# Crystals of three elements: maximum atomic spin moment and Fermi velocity

For this report, 10 crystals of three elements were studied. Their maximum atomic spin moment and Fermi velocity, as calculated with LDA in FLEUR, are shown in the table.

\begin{tabular}{lrrr}
\hline
crystal & structure & max. spin moment of an atom (μB) & mean Fermi velocity (×10⁵ m/s) \\
\hline
HfTa2Fe & P4/mmm & 0.6 & 3.5 \\
Ta2MnFe & P4/mmm & 0.7 & 3.4 \\
ZrTa2Fe & P4/mmm & 0.6 & 3.3 \\
MnCrGe2 & Heusler & 1.3 & 3.0 \\
ScTa2Fe & P4/mmm & 0.6 & 2.8 \\
FeCoNi2 & C2/m & 2.3 & 2.6 \\
CoNiSi & half-Heusler & 0.6 & 2.2 \\
Fe2CoNi & P4/mmm & 1.7 & 2.1 \\
AlCo2Mo & Heusler & 0.8 & 2.0 \\
AlFe2Mo & Heusler & 0.4 & 1.9 \\
\hline
\end{tabular}

The maximum atomic spin moment and the Fermi velocity do not seem to be related in any clear way for these crystals. The largest maximum atomic spin moment is found for FeCoNi2 and the smallest for AlFe2Mo, with values of 2.3 μB and 0.4 μB. A mean maximum atomic spin moment of 1.5 μB is found for the 3 crystals that contain nickel, while the other crystals have a mean of 0.7 μB.